**Maximum atomic spin moment, formation energy, density and mean nearest-neighbour distance in crystals of space group Pmm2**

For 14 crystals of space group Pmm2, maximum atomic spin moment, formation energy, density and mean nearest-neighbour distance were calculated with PBE, using the unnamed plane-wave code. The results are collected below.

| crystal | max. spin moment of an atom (μB) | formation energy (eV/atom) | density (g/cm³) | mean nearest-neighbour distance (Å) |
|---|---|---|---|---|
| HfTaAl4Co6 | 0.61 | -0.4737 | 8.762 | 2.540 |
| LaGdGe2Sn2 | 6.96 | -0.5194 | 6.978 | 2.858 |
| Co5Ru3Si2Ge2 | 0.37 | -0.1237 | 8.979 | 2.379 |
| ZrTaAl4Co6 | 0.61 | -0.4552 | 7.790 | 2.543 |
| In4Co6AgPd | 1.57 | 0.2059 | 8.277 | 2.561 |
| TiTaAl4Co6 | 0.61 | -0.5062 | 7.645 | 2.521 |
| FeCo3 | 2.49 | 0.0468 | 8.709 | 2.486 |
| TaNb2Co8Ni | 0.65 | -0.2051 | 10.247 | 2.564 |
| MnFeCo2Ni4 | 3.06 | -0.0514 | 8.573 | 2.485 |
| MnCo2Pt | 3.03 | -0.0407 | 11.954 | 2.506 |
| Mn2FeCo3Ni6 | 3.06 | -0.0479 | 8.559 | 2.500 |
| HfTa3Cr2N6 | 2.37 | -0.8641 | 12.027 | 2.160 |
| Zr2HfVO8 | 0.88 | -3.0185 | 6.781 | 2.032 |
| TaCo8NiW2 | 0.40 | -0.1255 | 12.652 | 2.527 |

Density and maximum atomic spin moment do not appear to be linked in any clear way here. LaGdGe2Sn2 has the largest maximum atomic spin moment in the table (6.96 μB), and Co5Ru3Si2Ge2 has the smallest maximum atomic spin moment (0.37 μB). A mean maximum atomic spin moment of 1.50 μB holds for the 11 crystals that contain cobalt. The rest average 3.40 μB.